The table lists 8 point defects in crystals that contain cobalt with their density of states near the Fermi level, distance to the site's neighbours, maximum atomic spin moment and change in volume per atom. All values were calculated with PBE in VASP.

| crystal | crystal structure | defect | DOS within 0.4 eV of the Fermi level (states/eV per atom) | mean distance to neighbours (Å) | max. spin moment of an atom (μB) | change in volume (%) |
|---|---|---|---|---|---|---|
| Mn2Co3Ni3 | P-4m2 | 8.33% Cu | 1.33 | 2.5325 | 3.005 | 0.76 |
| Al2CoRh | P4/mmm | 12.5% Ni | 0.38 | 2.5137 | 0.404 | 0.29 |
| Co | fcc | 3.7% Ni | 1.14 | 2.4926 | 1.672 | 0.20 |
| AlFeCo2 | P4/mmm | 25% Ge | 0.49 | 2.4844 | 2.845 | 0.34 |
| CoSe2 | Pa-3 | 6.25% Cl | 0.56 | 2.5503 | 0.917 | 0.15 |
| Co2NiIr | P3m1 | 11.1% Li | 1.20 | 2.6053 | 1.744 | 0.05 |
| CoPtO2 | R-3m | 14.3% Cu | 0.37 | 1.9953 | 0.649 | 1.00 |
| MnCo2Ge | Heusler | 25% Ni | 0.53 | 2.5032 | 3.230 | 1.60 |

Crystals with a larger distance to the site's neighbours mostly have a higher density of states near the Fermi level as well. Compare Al2CoRh with 12.5% Ni with Co with 3.7% Ni. The distance to the site's neighbours is 2.5137 Å for Al2CoRh with 12.5% Ni and 2.4926 Å for Co with 3.7% Ni. The density of states near the Fermi level is 0.38 states/eV per atom for Al2CoRh with 12.5% Ni and 1.14 states/eV per atom for Co with 3.7% Ni, so it is lower for the crystal with the larger distance to the site's neighbours.